# Computed density, Debye temperature, Young's modulus and bulk modulus across crystals that contain nitrogen

This table summarizes density, Debye temperature, Young's modulus and bulk modulus of 12 crystals that contain nitrogen, as computed at the PBEsol level with the unnamed plane-wave code.

```json
[
  {"crystal": "Zr3NbC2N2", "structure": "R-3m", "density (g/cm³)": 7.35, "elastic Debye temperature (K)": 724.5, "Young's modulus (GPa)": 451, "bulk modulus (GPa)": 271.6},
  {"crystal": "Ga3In2N5", "structure": "C2", "density (g/cm³)": 6.56, "elastic Debye temperature (K)": 494.6, "Young's modulus (GPa)": 206, "bulk modulus (GPa)": 164.5},
  {"crystal": "VN", "structure": "rock salt", "density (g/cm³)": 6.38, "elastic Debye temperature (K)": 861.0, "Young's modulus (GPa)": 457, "bulk modulus (GPa)": 345.6},
  {"crystal": "Al2Ga3InAs2N4", "structure": "P1", "density (g/cm³)": 5.49, "elastic Debye temperature (K)": 472.3, "Young's modulus (GPa)": 171, "bulk modulus (GPa)": 129.6},
  {"crystal": "Sc3AlBN5", "structure": "Cm", "density (g/cm³)": 3.90, "elastic Debye temperature (K)": 751.3, "Young's modulus (GPa)": 243, "bulk modulus (GPa)": 185.2},
  {"crystal": "AlGa3P2N2", "structure": "Cm", "density (g/cm³)": 4.44, "elastic Debye temperature (K)": 519.3, "Young's modulus (GPa)": 170, "bulk modulus (GPa)": 120.0},
  {"crystal": "Sc3GaIn2N6", "structure": "C2/m", "density (g/cm³)": 6.32, "elastic Debye temperature (K)": 610.7, "Young's modulus (GPa)": 276, "bulk modulus (GPa)": 201.4},
  {"crystal": "Al2InN3", "structure": "Cmc2_1", "density (g/cm³)": 4.87, "elastic Debye temperature (K)": 614.6, "Young's modulus (GPa)": 225, "bulk modulus (GPa)": 176.0},
  {"crystal": "TaW2N3", "structure": "R32", "density (g/cm³)": 15.97, "elastic Debye temperature (K)": 546.9, "Young's modulus (GPa)": 523, "bulk modulus (GPa)": 390.4},
  {"crystal": "LaN", "structure": "wurtzite", "density (g/cm³)": 5.96, "elastic Debye temperature (K)": 221.8, "Young's modulus (GPa)": 56, "bulk modulus (GPa)": 91.6},
  {"crystal": "ScIn3N4", "structure": "R3m", "density (g/cm³)": 6.11, "elastic Debye temperature (K)": 384.4, "Young's modulus (GPa)": 133, "bulk modulus (GPa)": 138.8},
  {"crystal": "ZrHf2NbN4", "structure": "Cmmm", "density (g/cm³)": 11.00, "elastic Debye temperature (K)": 571.9, "Young's modulus (GPa)": 417, "bulk modulus (GPa)": 291.2}
]
```

Crystals with a higher Young's modulus tend to have a higher bulk modulus as well. Compared with ZrHf2NbN4, Zr3NbC2N2 has a higher Young's modulus (451 GPa versus 417 GPa) and yet a lower bulk modulus (271.6 GPa versus 291.2 GPa). With 523 GPa, the Young's modulus of TaW2N3 is the highest in the set. At the other end, LaN has 56 GPa. On average, Young's modulus is 202 GPa for the 5 crystals that contain indium and 331 GPa for the rest.